For each of 7 crystals with the half-Heusler structure, the Young's modulus, lattice parameter a and Debye temperature were calculated with PBEsol, using VASP 6.6.1, and are entered in the table.

| crystal | Young's modulus (GPa) | a (Å) | elastic Debye temperature (K) |
|---|---|---|---|
| YAuPb | 99 | 6.736 | 212.9 |
| TiInAu | 123 | 6.249 | 266.0 |
| HfRhP | 164 | 5.889 | 317.9 |
| HfRhAs | 164 | 6.005 | 301.9 |
| HfIrAs | 170 | 6.065 | 276.1 |
| TaInPt | 187 | 6.192 | 280.0 |
| ZrNiGe | 218 | 5.821 | 441.7 |

Where the lattice parameter a is larger, the Debye temperature tends to be lower. Compare TaInPt with HfIrAs: TaInPt has the larger lattice parameter a (6.192 Å against 6.065 Å) but the higher Debye temperature (280.0 K against 276.1 K).